For 11 crystals of four elements, the table gives effective hole mass, effective electron mass and volume per atom as calculated with PBE in the unnamed code. Mean atomic masses are taken from the formulas, not from the calculations.

| crystal | mean atomic mass (u) | hole mass (mₑ) | electron mass (mₑ) | volume per atom (Å³) |
|---|---|---|---|---|
| NaCuAg2I4 (P-42m) | 101.2 | 0.72 | 0.215 | 36.00 |
| Zn8TeSe3S4 (Pm) | 63.5 | 0.30 | 0.120 | 22.50 |
| RbKSn2O3 (R-3m) | 58.6 | 0.25 | 0.326 | 23.71 |
| SrY4PbO8 (Amm2) | 55.6 | 1.87 | 0.833 | 15.37 |
| HfTiZn2O6 (C2/m) | 45.3 | 0.85 | 1.318 | 12.72 |
| SrSc4PbO8 (Amm2) | 43.0 | 1.73 | 0.892 | 13.06 |
| HfSi2SnO8 (Cm) | 40.1 | 4.15 | 0.489 | 11.44 |
| Sc2Zn2CdO6 (R3m) | 39.0 | 0.89 | 0.368 | 13.22 |
| Ca2CrWO8 (I-4m2) | 37.0 | 7.31 | 2.269 | 14.84 |
| Sc6AlGa3N10 (Amm2) | 32.3 | 0.31 | 0.259 | 10.80 |
| Al3Ga2CuO8 (P1) | 29.4 | 5.69 | 0.624 | 10.31 |

Mean atomic mass and volume per atom tend to rise together, with a higher mean atomic mass mostly paired with a larger volume per atom. HfTiZn2O6 and Ca2CrWO8 run against this: HfTiZn2O6 has the higher mean atomic mass (45.3 u against 37.0 u), yet its volume per atom is smaller (12.72 Å³ against 14.84 Å³). Of all entries, NaCuAg2I4 has the largest volume per atom (36.00 Å³) and Al3Ga2CuO8 the smallest (10.31 Å³). With PBE, calculated volumes usually exceed measured ones slightly, so densities come out slightly low. These results say nothing about whether every crystal listed can be made. Some of them exist only on paper.